The table lists the band gap, effective hole mass and effective electron mass of 9 crystals that contain cadmium, calculated with LDA in GPAW 26.7.0. We take the crystal structures from an earlier relaxation with PBEsol. The formula alone fixes the mean atomic mass, so it is not a calculated result.

```
crystal,structure,mean atomic mass (u),band gap (eV),hole mass (mₑ),electron mass (mₑ)
Zn3CdTe4,P-43m,102,0.878,0.16,0.07
Mg3CdHgSe4S,Pm,73,0.512,0.23,0.09
MgZn8CdSe10,Pm,72,1.020,0.26,0.09
MgBeCd2Se4,Pmm2,72,1.263,0.27,0.13
Zn3CdS4,P-43m,55,1.585,0.34,0.15
MgZn3Cd2S6,P31m,53,1.607,0.44,0.16
Mg3Cd3SeS5,P3m1,54,1.455,0.49,0.17
Ga2CdO4,Cc,45,0.983,0.88,0.20
CdTeO4,Pmn2_1,51,1.050,2.02,0.24
```

A larger effective hole mass tends to go with a larger effective electron mass. Crystals that contain zinc (4 of them) reach a mean effective electron mass of 0.12 mₑ, against 0.17 mₑ for the rest. CdTeO4 has the largest effective electron mass in the table, 0.24 mₑ, and Zn3CdTe4 the smallest, 0.07 mₑ.